The table lists volume per atom and density for 9 crystals of space group P1. All values were calculated with PBEsol in VASP.

```
crystal,volume per atom (Å³),density (g/cm³)
Tl,28.6,11.9
K2GaCl6,25.1,2.6
KScS2,22.8,2.7
Ga7ReAs8,22.6,5.9
Ge8S7,20.4,4.4
ZnS,19.6,4.1
ScAl2As3,18.6,4.8
Al2SbP3,18.6,4.0
Al3InN4,11.6,4.5
```

Between the density and the volume per atom, this table shows no clear connection. Dividing the mean atomic mass by the volume per atom gives the density. The mass is in u and the volume in Å³. A factor of 1.6605 turns this into g/cm³.